This table gives the minimum optical phonon frequency, maximum zone-centre phonon frequency without LO shift and effective electron mass of 9 crystals that contain lead. The figures were calculated, using r2SCAN within the unnamed code.

```
crystal    structure  min. optical phonon at Γ (cm⁻¹)  max. phonon at Γ, no LO shift (cm⁻¹)  electron mass (mₑ)
YNbPb2O6       Fm-3m                             -194                                845.12                 0.3
SiPb6O8        F-43m                              -30                                828.44                 0.5
Ca2TiPbO6     P4/mmm                             -210                                825.92                 0.2
ZrAl2PbO6        R32                             -230                                770.00                 1.3
Ba2ZrPbO6      Fm-3m                              -79                                750.06                 0.4
TiZn2PbO6         R3                              102                                680.43                 0.4
HgPbS2         P-4m2                               14                                251.35                 0.3
ZnPbTeSe         R3m                               24                                185.19                 0.4
Pb6TeSe5       P-6m2                               19                                149.47                 0.2
```

As a general trend, a crystal with a higher minimum optical phonon frequency tends to have a lower maximum zone-centre phonon frequency without LO shift. One case running against this is YNbPb2O6, whose minimum optical phonon frequency (-194 cm⁻¹) exceeds that of ZrAl2PbO6 (-230 cm⁻¹) while its maximum zone-centre phonon frequency without LO shift (845.12 cm⁻¹) is higher than that of ZrAl2PbO6 (770.00 cm⁻¹). For the minimum optical phonon frequency, the extremes are TiZn2PbO6 (102 cm⁻¹) and ZrAl2PbO6 (-230 cm⁻¹), the former being the highest and the latter the lowest.

Imaginary frequencies are written as negative numbers in this table. Such a frequency indicates that the structure, as set up here, is not stable.